For 12 films with (11-20) faces that contain nitrogen, the electron affinity and surface energy were calculated with PBEsol, using GPAW, and are given in the following table.

| crystal | crystal structure | film | electron affinity (eV) | surface energy (J/m²) |
|---|---|---|---|---|
| BaHfN2(11-20) | R3m | 7.3 Å | 2.40 | 0.9 |
| VN(11-20) | wurtzite | 5.9 Å | 4.49 | 1.7 |
| ScBN2(11-20) | P3m1 | 6.1 Å | 1.55 | −0.7 |
| B2PN(11-20) | R3m | 8.7 Å | 4.71 | 0.6 |
| ScInN2(11-20) | R-3m | 8.1 Å | 3.96 | 2.3 |
| AlIn2Sb2N(11-20) | P3m1 | 4.1 Å | 3.68 | 0.2 |
| YScAlN3(11-20) | P3m1 | 8.0 Å | 2.52 | 2.3 |
| GaAlN2(11-20) | P3m1 | 4.7 Å | 3.90 | 2.4 |
| AlBN2(11-20) | P3m1 | 5.7 Å | 2.77 | 0.8 |
| MgSiN2(11-20) | P3m1 | 4.6 Å | 3.60 | 1.4 |
| NbVN2(11-20) | P3m1 | 6.1 Å | 4.22 | 1.6 |
| AlBAsN(11-20) | R3m | 8.1 Å | 4.27 | 1.2 |

Within this table, the surface energy and the electron affinity show no clear relation. The mean electron affinity is 2.68 eV over the 3 crystals that contain scandium and 3.78 eV over the remaining ones. The electron affinity ranges from 1.55 eV for ScBN2(11-20) to 4.71 eV for B2PN(11-20).